The table below lists the work function and density of states at the Fermi level of 6 films with (010) faces that contain silicon, all calculated with r2SCAN in the unnamed plane-wave code.

```
crystal	crystal structure	film	work function (eV)	DOS at the Fermi level (states/eV per atom)
TiTaSi2(010)	–	10 Å, Ta at the surface	4.2	0.41
Ni2PtRuSi2Ge2(010)	–	12 Å, Ru at the surface	4.4	0.40
Ti2TaVSi4(010)	–	10 Å, V at the surface	4.2	0.33
NiPtSiGe(010)	Pmn2_1	10.8 Å	4.8	0.32
TiSi2(010)	Immm	8.5 Å	4.4	0.30
NiPtSi2(010)	Pmn2_1	10.8 Å	4.9	0.25
```

Where the work function is larger, the density of states at the Fermi level is usually lower. An exception to watch for is Ni2PtRuSi2Ge2(010). Its work function of 4.4 eV is above the 4.2 eV of Ti2TaVSi4(010), and still its density of states at the Fermi level (0.40 states/eV per atom) is higher than that of Ti2TaVSi4(010) (0.33 states/eV per atom). The 3 crystals that contain titanium have a mean work function of 4.3 eV. The others average 4.7 eV.